**Calculated bulk modulus, mean nearest-neighbour distance and shear modulus of crystals of four elements**

The entries in the table are the bulk modulus, mean nearest-neighbour distance and shear modulus of 20 crystals of four elements, computed with PET-OMAD-S in UPET.

| crystal | structure | bulk modulus (GPa) | mean nearest-neighbour distance (Å) | shear modulus (GPa) |
|---|---|---|---|---|
| AlGaIn2Sb4 | P3m1 | 44.7 | 2.7023 | 22 |
| Cd2SiGeP4 | I-4 | 76.2 | 2.3362 | 36 |
| Zn2Si2AsP3 | C2 | 84.9 | 2.2895 | 50 |
| AlIn3Sb2N2 | Pmm2 | 64.7 | 2.2693 | 10 |
| PdPtSiGe | Cm | 159.9 | 2.4647 | 56 |
| Sn3TeSe3S2 | R3 | 25.1 | 2.6612 | 16 |
| La2GaBiBr3 | P4/mmm | 43.1 | 2.9738 | 15 |
| Li6CrSiO8 | Pm | 62.9 | 1.7318 | 37 |
| Y6AlInN8 | P-42m | 122.1 | 2.1515 | 33 |
| Sc2Al3GaN6 | C2/m | 218.1 | 2.0701 | 153 |
| Zn2CdHgSe4 | P3m1 | 55.1 | 2.5120 | 19 |
| VInHg2As4 | I-4 | 61.4 | 2.4565 | 11 |
| MgCd2Hg3S6 | Cm | 58.4 | 2.4970 | 16 |
| MgCd4Se4S | Imm2 | 51.5 | 2.5818 | 15 |
| TiTaSi2C4 | P3m1 | 189.7 | 1.9427 | 82 |
| Zr2HfCN2 | I4/mmm | 237.0 | 2.2747 | 147 |
| Mg6TeSe2S3 | Cm | 47.6 | 2.4951 | 15 |
| ZnCu2GeTe4 | I-42m | 54.0 | 2.5641 | 22 |
| Ta2Nb2Si3Ge | Pm | 171.9 | 2.6217 | 62 |
| Ca6As2Br3Cl3 | P4mm | 39.1 | 2.8460 | 25 |

As a rule, though not always, a crystal with a larger mean nearest-neighbour distance has a lower bulk modulus. Ta2Nb2Si3Ge and VInHg2As4 show that the rule can fail. The mean nearest-neighbour distance is larger for Ta2Nb2Si3Ge (2.6217 Å) than for VInHg2As4 (2.4565 Å), whereas the bulk modulus is higher for Ta2Nb2Si3Ge (171.9 GPa) than for VInHg2As4 (61.4 GPa). Of the crystals listed, La2GaBiBr3 has the largest mean nearest-neighbour distance, 2.9738 Å, and Li6CrSiO8 the smallest, 1.7318 Å. With 2.6612 Å and 2.6217 Å, Sn3TeSe3S2 and Ta2Nb2Si3Ge are close in mean nearest-neighbour distance, yet their bulk modulus is 25.1 GPa and 171.9 GPa respectively.